Cadmium-doped crystals that contain nitrogen: change in volume per atom, substitution energy and distance to the site's neighbours

Listed below are the change in volume per atom, substitution energy and distance to the site's neighbours of 11 cadmium-doped crystals that contain nitrogen. All values were obtained from calculations with PET-OMat-S in UPET.

```
crystal    crystal structure                                                                 defect  change in volume (%)  substitution energy (eV)  mean distance to neighbours (Å)
Mg2Mn2N                 Cmmm                                             Cd-doped, cell of 30 atoms                   1.4                    -1.149                            2.999
Cu3N               ReO3 type                                             Cd-doped, cell of 32 atoms                   0.8                     0.405                            2.671
Sc3InN4                 Pmmm                                             Cd-doped, cell of 32 atoms                   0.4                     1.348                            2.378
Ga2InN3                 P3m1                                             Cd-doped, cell of 36 atoms                   0.2                     1.833                            2.193
Li3N                  P6/mmm                                             Cd-doped, cell of 32 atoms                   5.0                     1.925                            2.298
GaN                 wurtzite                                             Cd-doped, cell of 36 atoms                   2.2                     3.117                            2.208
ScAl2GaN4                 Pm                                             Cd-doped, cell of 32 atoms                   2.6                     3.202                            2.218
GaAl3N4                   Cm                                             Cd-doped, cell of 32 atoms                   2.6                     3.497                            2.191
ScAlN2                    Cm  Cd-doped, +1.5% biaxial strain in the (10-10) plane, cell of 36 atoms                   1.6                     3.958                            2.289
AlGa4B3N8               Pmm2                                             Cd-doped, cell of 32 atoms                   2.7                     4.168                            2.109
ScAlGa2N4              P-42m                                             Cd-doped, cell of 32 atoms                   3.0                     4.464                            2.266
```

For most entries, a higher substitution energy is accompanied by a larger change in volume per atom. This does not hold for Cd-doped ScAlN2 and Cd-doped Li3N. The substitution energy of Cd-doped ScAlN2 is higher (3.958 eV against 1.925 eV), but its change in volume per atom is smaller (1.6 % against 5.0 %).